Calculations with optB88-vdW in SIESTA give the formation energy, volume per atom and Fermi velocity of 8 crystals that contain nickel. The table collects the results. One column differs in kind. The mean atomic mass follows from the formula and is not a calculated result.

| crystal | structure | formation energy (eV/atom) | volume per atom (Å³) | mean atomic mass (u) | mean Fermi velocity (×10⁵ m/s) |
|---|---|---|---|---|---|
| TiZnNi2 | Pmmm | −0.42 | 12.598 | 57.7 | 3.2 |
| NiSi2 | fluorite | −0.24 | 13.754 | 38.3 | 7.2 |
| Ni2AgSn | Heusler | 0.03 | 14.980 | 86.0 | 6.0 |
| Mn2FeNi | P4/mmm | 0.05 | 11.743 | 56.1 | 2.5 |
| CoNi2Sn | Heusler | 0.08 | 13.356 | 73.8 | 1.9 |
| NiPtRu2 | Pmmm | 0.12 | 13.666 | 114.0 | 2.8 |
| NiAgAu2 | F-43m | 0.17 | 16.136 | 140.1 | 5.4 |
| NiSn | CsCl type | 0.20 | 16.343 | 88.7 | 6.1 |

The volume per atom spans a range from 11.743 Å³ for Mn2FeNi to 16.343 Å³ for NiSn. Crystals with a larger volume per atom tend to have a higher Fermi velocity as well. The rule is not strict. Compare NiAgAu2 and NiSi2. The volume per atom of NiAgAu2 is larger, at 16.136 Å³ against 13.754 Å³. Yet its Fermi velocity is lower: 5.4 ×10⁵ m/s against 7.2 ×10⁵ m/s. Take NiSi2, with a volume per atom of 13.754 Å³, and NiPtRu2, with 13.666 Å³. The two are close. The Fermi velocity, at 7.2 ×10⁵ m/s and 2.8 ×10⁵ m/s, is not.